**Computed Fermi velocity, density of states near the Fermi level and volume per atom for crystals of space group Pmmm that contain ruthenium**

This table collects PBE results for the Fermi velocity, density of states near the Fermi level and volume per atom of 6 crystals of space group Pmmm that contain ruthenium. I performed the calculations with SIESTA 5.4.2. The densities from PBE should be read as slightly low, since this method usually gives slightly larger volumes than measured.

```
crystal   mean Fermi velocity (×10⁵ m/s)  DOS within 0.2 eV of the Fermi level (states/eV per atom)  volume per atom (Å³)
NiCuRu2                              3.2                                                      1.236                  12.7
TaCoRhRu                             3.6                                                      0.967                  14.0
NiPtRhRu                             2.8                                                      1.701                  13.7
MnNiPtRu                             2.9                                                      1.199                  13.3
NiPtIrRu                             2.8                                                      1.718                  13.8
NiPdPtRu                             2.8                                                      1.633                  14.0
```

In these data, knowing the volume per atom of a crystal says little about its Fermi velocity.